## Calculated band gaps of crystals of space group C2/m

Calculations with PBE, run in Quantum ESPRESSO, provide the band gaps of the 10 crystals of space group C2/m listed below. The atomic positions and cell shapes had been optimized beforehand with PBEsol. The mean atomic mass is obtained from the formula, not from the computational results.

<table>
<tr><th>crystal</th><th>band gap (eV)</th><th>mean atomic mass (u)</th></tr>
<tr><td>Ga2In3N5</td><td>0.37</td><td>55.4</td></tr>
<tr><td>AlGaInN3</td><td>1.45</td><td>42.3</td></tr>
<tr><td>SrCaAu4As4</td><td>0.00</td><td>121.5</td></tr>
<tr><td>HfTi3N4</td><td>0.00</td><td>47.3</td></tr>
<tr><td>Fe2SO</td><td>0.00</td><td>39.9</td></tr>
<tr><td>FeRuBi2O6</td><td>0.00</td><td>67.1</td></tr>
<tr><td>Sc5InN6</td><td>0.54</td><td>35.3</td></tr>
<tr><td>K4AgAuSb2</td><td>1.07</td><td>88.1</td></tr>
<tr><td>Pb4TeSe2S</td><td>0.39</td><td>143.3</td></tr>
<tr><td>Co3Se4</td><td>0.00</td><td>70.4</td></tr>
</table>

Knowing the band gap of a crystal in the table gives little indication of its mean atomic mass. Averaged over the 3 crystals that contain indium, the band gap is 0.79 eV. For the remaining crystals the average is 0.21 eV. Such calculations leave open whether every crystal listed can be made. Some exist only on paper.